### Calculated elastic constant C13 and Poisson's ratio for crystals that contain copper

This table covers elastic constant C13 and Poisson's ratio for 10 crystals that contain copper. The numbers come from calculations. They were run in MACE with MACE-MPA-0.

| crystal | structure | C13 (GPa) | Poisson's ratio |
|---|---|---|---|
| YGaCu2O4 | P-3m1 | 85.82 | 0.38 |
| CuCl | wurtzite | 29.01 | 0.38 |
| CuPdIr4 | P4/mmm | 144.44 | 0.37 |
| CuIr | P4/mmm | 186.00 | 0.36 |
| MnCuAg2 | P4/mmm | 94.71 | 0.36 |
| CuAgPt2 | P4/mmm | 129.07 | 0.35 |
| NiCu2Ru | I4/mmm | 158.40 | 0.35 |
| Cu5Ag | P4/mmm | 109.39 | 0.35 |
| NiCu3Ru | I4mm | 140.30 | 0.33 |
| CoNiCu2 | R-3m | 80.53 | 0.30 |

In this set, the elastic constant C13 does not follow the Poisson's ratio in any clear way. Averages help here. The 3 crystals that contain nickel reach a mean Poisson's ratio of 0.33. The rest give a mean of 0.36.